Density, band gap and mean nearest-neighbour distance of crystals of space group R-3m

The density, band gap and mean nearest-neighbour distance shown here for 7 crystals of space group R-3m were not measured but calculated, with revTPSS as implemented in VASP 6.6.1. The column for the mean atomic mass was determined by the formula of each compound, not by the calculations.

```
crystal     density (g/cm³)  band gap (eV)  mean nearest-neighbour distance (Å)  mean atomic mass (u)
Bi                    9.996            0.0                                3.086                208.98
SiSn                  4.546            0.0                                2.545                 73.40
InSn                  7.493            0.0                                3.296                116.76
TlBi                 11.443            0.0                                3.462                206.68
CdGeN2                5.424            0.0                                1.879                 53.26
CoPt                 16.141            0.0                                2.616                127.01
Cs2CdSe2O6            5.016            3.9                                2.055                 57.47
```

The highest density in the table was found for CoPt (16.141 g/cm³), the lowest for SiSn (4.546 g/cm³). In most cases, a higher mean atomic mass was accompanied by a higher density.

This did not hold for Bi and CoPt. The mean atomic mass of Bi, 208.98 u, exceeded that of CoPt, 127.01 u, but the density of Bi was lower, at 9.996 g/cm³ against 16.141 g/cm³. Although its atoms were heavier, Bi was the less dense of the two because they took up more room, with a volume per atom of 34.716 Å³ against 13.066 Å³ for CoPt.